# Films with (001) faces: mean nearest-neighbour distance and surface energy

The table lists the mean nearest-neighbour distance and surface energy of 14 films with (001) faces, calculated with PET-OMAD-S in UPET.

| crystal | crystal structure | film | mean nearest-neighbour distance (Å) | surface energy (J/m²) |
|---|---|---|---|---|
| HfMoSi(001) | Pnma | 12.2 Å | 2.56 | 2.6 |
| TaSi2(001) | Fddd | 10.8 Å | 2.54 | 2.2 |
| NbV2Si6(001) | C222 | 12.9 Å | 2.48 | 2.2 |
| Pt(001) | fcc | 7.9 Å | 2.72 | 2.1 |
| Cu(001) | fcc | 3.6 Å | 2.46 | 1.9 |
| PtSi(001) | Pnma | 11.8 Å | 2.41 | 1.7 |
| HfO2(001) | P2_1/c | 10.3 Å | 2.00 | 1.6 |
| BeAu(001) | P2_13 | 11.6 Å | 2.40 | 1.3 |
| ZrTe(001) | Pnma | 10.5 Å | 2.80 | 1.0 |
| BaAgO2(001) | Cmcm | 4.4 Å | 2.17 | 0.8 |
| AgAu2Sn(001) | Cmcm | 9.8 Å | 2.88 | 0.6 |
| CaMoO4(001) | I4_1/a | 11.1 Å | 1.87 | 0.5 |
| Hg2P3Cl(001) | C2/c | 3.7 Å | 2.35 | 0.4 |
| InBi(001) | P4/nmm | 19.6 Å | 3.08 | 0.2 |

The surface energy ranges from 0.2 J/m² for InBi(001) to 2.6 J/m² for HfMoSi(001). The data give no consistent trend linking surface energy to mean nearest-neighbour distance. Mean surface energy: 2.2 J/m² for the 4 crystals that contain silicon, 1.0 J/m² for the rest.